We calculated band gap, lattice parameter c, mean nearest-neighbour distance and lattice parameter b for 7 crystals of space group Aem2. The method was r2SCAN+rVV10, and the program was VASP.

<table>
<tr><th>crystal</th><th>band gap (eV)</th><th>c (Å)</th><th>mean nearest-neighbour distance (Å)</th><th>b (Å)</th></tr>
<tr><td>ScBN2</td><td>0.000</td><td>4.669</td><td>1.60</td><td>5.0277</td></tr>
<tr><td>AlBN2</td><td>2.800</td><td>4.712</td><td>1.55</td><td>5.9231</td></tr>
<tr><td>GaBN2</td><td>3.018</td><td>4.792</td><td>1.55</td><td>6.1164</td></tr>
<tr><td>InBN2</td><td>1.311</td><td>4.888</td><td>1.61</td><td>5.7552</td></tr>
<tr><td>GaBP2</td><td>0.214</td><td>6.047</td><td>1.95</td><td>7.2971</td></tr>
<tr><td>GaBAs2</td><td>0.149</td><td>6.322</td><td>2.05</td><td>7.5106</td></tr>
<tr><td>GaBSb2</td><td>0.000</td><td>6.447</td><td>2.37</td><td>5.3838</td></tr>
</table>

Where the band gap is larger, the mean nearest-neighbour distance is usually smaller. One exception involves GaBP2 and ScBN2. Of the two, GaBP2 has the larger band gap, 0.214 eV to 0.000 eV. Its mean nearest-neighbour distance, at 1.95 Å, is larger than the 1.60 Å of ScBN2. For the 4 crystals that contain nitrogen, the mean band gap is 1.782 eV. For the rest it is 0.121 eV.